### Calculated substitution energy, distance to the site's neighbours and change in volume per atom of point defects in crystals that contain phosphorus

For 12 point defects in crystals that contain phosphorus, the substitution energy, distance to the site's neighbours and change in volume per atom were calculated with PBE, using Quantum ESPRESSO. The results are gathered in the table below.

```
crystal,crystal structure,defect,substitution energy (eV),mean distance to neighbours (Å),change in volume (%)
NbP,Imm2,"Sn-doped, −3% biaxial strain in the (100) plane, cell of 36 atoms",3.9,2.66,1.22
Ga4PN3,P-43m,"Sb-doped, cell of 32 atoms",2.1,2.53,6.13
Li2CuP,P6_3/mmc,"Cd-doped, cell of 32 atoms",2.0,2.76,1.75
Al2PN,R3m,"Te-doped, cell of 28 atoms",2.0,2.55,2.96
AlGa2SbP2,P3m1,"Sn-doped, cell of 24 atoms",1.5,2.59,2.62
In6AsP5,P3m1,"Ge-doped, cell of 36 atoms",1.4,2.63,0.71
In4AsP3,Pm,"N-doped, cell of 32 atoms",1.4,2.26,-2.90
GaIn3As2P2,P-4m2,"Ge-doped, cell of 32 atoms",1.0,2.56,0.87
GaIn2As2P,P3m1,"Ge-doped, cell of 24 atoms",1.0,2.55,1.04
GaInP2,P-4m2,"Mg-doped, cell of 32 atoms",0.1,2.51,-0.56
AlP,zinc blende,"N-doped, cell of 32 atoms",-0.2,2.01,-4.06
Nb6AsP5,Cm,"Zr-doped, cell of 36 atoms",-0.3,2.62,0.84
```

Among the crystals in the table, Sn-doped NbP has the highest substitution energy (3.9 eV), and Zr-doped Nb6AsP5 has the lowest substitution energy (−0.3 eV). Crystals with a larger change in volume per atom tend to have a higher substitution energy as well.

An exception is Zr-doped Nb6AsP5. Its change in volume per atom (0.84 %) is larger than that of N-doped In4AsP3 (−2.90 %), while its substitution energy (−0.3 eV) is lower than that of N-doped In4AsP3 (1.4 eV). The same kind of exception appears for Te-doped Al2PN and Sn-doped NbP. Although the change in volume per atom of Te-doped Al2PN (2.96 %) is larger than that of Sn-doped NbP (1.22 %), the substitution energy of Te-doped Al2PN (2.0 eV) is lower than that of Sn-doped NbP (3.9 eV).